**A look at band gap and layer spacing in sheets that contain lead**

Here 10 sheets that contain lead are set side by side by their band gap and layer spacing. Every value was computed with LDA using CP2K 2026.2.

```
crystal         form  band gap (eV)  layer spacing (Å)
Tl2GePbTe2  2 layers           0.00              12.15
GePbTeC     2 layers           0.00               8.93
ZrPbS2F2    3 layers           0.00               7.44
ZnPbO2      2 layers           0.00              12.99
ZnPbTe2     3 layers           0.36               8.33
PbSb2Te4    2 layers           0.36              13.65
PbSnS2      3 layers           0.37               5.65
SnPbO2      4 layers           0.51               4.77
TiPbI3Cl3   2 layers           1.10               5.92
PbO         2 layers           2.26               5.79
```

Broadly speaking, a larger layer spacing goes hand in hand with a smaller band gap in this table. Not every crystal follows suit. Although PbSb2Te4 exceeds GePbTeC in layer spacing, with 13.65 Å against 8.93 Å, its band gap of 0.36 eV is larger than that of GePbTeC, which is 0.00 eV. Among the 3 entries that contain oxygen, the mean band gap is 0.92 eV, while for the others it is 0.31 eV.